# Crystals of space group Fm-3m: transverse speed of sound, elastic constant C44, Poisson's ratio and volume per atom

For 11 crystals of space group Fm-3m, the transverse speed of sound, elastic constant C44, Poisson's ratio and volume per atom given below were calculated at the PET-OMat-S level using UPET.

```
crystal    transverse speed of sound (km/s)  C44 (GPa)  Poisson's ratio  volume per atom (Å³)
Co7W                                    3.1        156           0.2650                11.317
MnFeNi6                                 3.3        134           0.2859                11.151
Mn3Al                                   3.5        114           0.2338                11.940
MnFePt6                                 2.1        101           0.3339                15.024
MnFePd6                                 2.4         91           0.3248                14.870
KBaTa2O6                                3.6         83           0.2640                13.591
AlPd7                                   2.0         69           0.3813                15.074
La2TiFeO6                               3.4         64           0.2886                12.024
Cu7Ge                                   2.2         62           0.3507                12.277
HfCoF6                                  2.7         17           0.3250                16.616
Na2NiF6                                 2.0         15           0.3119                12.460
```

Poisson's ratio and transverse speed of sound broadly run against each other in this set, with a higher Poisson's ratio usually matched by a lower transverse speed of sound. The tendency does not hold for Cu7Ge compared with Na2NiF6. Although the Poisson's ratio of Cu7Ge is higher, 0.3507 as opposed to 0.3119, its transverse speed of sound of 2.2 km/s is higher than the 2.0 km/s of Na2NiF6. The Poisson's ratio increases monotonically along the series MnFeNi6 0.2859, MnFePd6 0.3248, MnFePt6 0.3339, in which only one element changes down its group.